On the c-axis product of resistivity and mean free path and c-axis Drude plasma energy of crystals of two elements

We calculated the c-axis product of resistivity and mean free path and c-axis Drude plasma energy of 11 crystals of two elements with WC in FLEUR. The table reports the results. Before these calculations, the structures were relaxed with PBEsol.

| crystal | c-axis product of resistivity and mean free path (×10⁻¹⁶ Ω m²) | c-axis Drude plasma energy (eV) |
|---|---|---|
| CuIr (P4/mmm) | 5.270 | 6.3 |
| CuRh (R-3m) | 5.374 | 6.0 |
| LiCu (P4/mmm) | 8.819 | 7.1 |
| MgAg (R-3m) | 8.899 | 8.7 |
| MoP (WC type) | 8.974 | 6.1 |
| TiAl (P4/mmm) | 10.194 | 4.6 |
| AlAg (R-3m) | 11.895 | 7.1 |
| CuMo (P4/mmm) | 12.093 | 4.7 |
| ZrH2 (I4/mmm) | 17.772 | 3.9 |
| MoC (WC type) | 18.504 | 3.9 |
| WC (WC type) | 27.891 | 3.2 |

- The c-axis product of resistivity and mean free path mostly falls as the c-axis Drude plasma energy rises.
- AlAg and CuRh form an exception. The c-axis Drude plasma energy of AlAg (7.1 eV) is higher than that of CuRh (6.0 eV). Even so, the c-axis product of resistivity and mean free path of AlAg (11.895 ×10⁻¹⁶ Ω m²) is larger than that of CuRh (5.374 ×10⁻¹⁶ Ω m²).
- The tendency also fails for MgAg and CuIr. The c-axis Drude plasma energy is higher for MgAg (8.7 eV) than for CuIr (6.3 eV). The c-axis product of resistivity and mean free path, by contrast, is larger for MgAg (8.899 ×10⁻¹⁶ Ω m²) than for CuIr (5.270 ×10⁻¹⁶ Ω m²).
- A mean c-axis product of resistivity and mean free path of 7.889 ×10⁻¹⁶ Ω m² holds for the 4 crystals that contain copper. The rest have a mean of 14.876 ×10⁻¹⁶ Ω m².